Entries: 12 crystals of space group P6_3mc. Columns: formation energy, net spin moment per atom and volume per atom, as calculated with PBE in VASP 6.6.1. Only the mean atomic mass is not computed here. It is derived from the formula.

| crystal | mean atomic mass (u) | formation energy (eV/atom) | net moment per atom (μB) | volume per atom (Å³) |
|---|---|---|---|---|
| Sr3Mg3FeBi4 | 111.6 | −0.370 | 0.21 | 31.60 |
| VBi6P4 | 129.9 | 0.164 | 0.00 | 30.11 |
| La8MnGa3 | 114.6 | −0.284 | 0.00 | 29.46 |
| Y8In3Ni | 92.9 | −0.398 | 0.00 | 27.57 |
| Y8MnGa3 | 81.3 | −0.322 | 0.10 | 25.62 |
| Na6MnP4 | 28.8 | −0.323 | 0.09 | 22.68 |
| MgZn4Cr | 56.3 | 0.002 | 0.64 | 15.60 |
| Ca3Al4Ni8 | 46.5 | −0.407 | 0.00 | 15.49 |
| MnInCu4 | 70.7 | 0.052 | 0.73 | 14.22 |
| ScTaFe4 | 74.9 | −0.218 | 0.97 | 13.54 |
| MnInNi4 | 67.4 | −0.059 | 0.88 | 12.92 |
| Nb2VNi9 | 63.7 | −0.176 | 0.24 | 12.21 |

Crystals with a larger net spin moment per atom mostly have a smaller volume per atom. Not every pair follows this. For Sr3Mg3FeBi4 the net spin moment per atom is 0.21 μB, for Ca3Al4Ni8 it is 0.00 μB, yet the volume per atom of Sr3Mg3FeBi4, at 31.60 Å³, is larger than the 15.49 Å³ of Ca3Al4Ni8.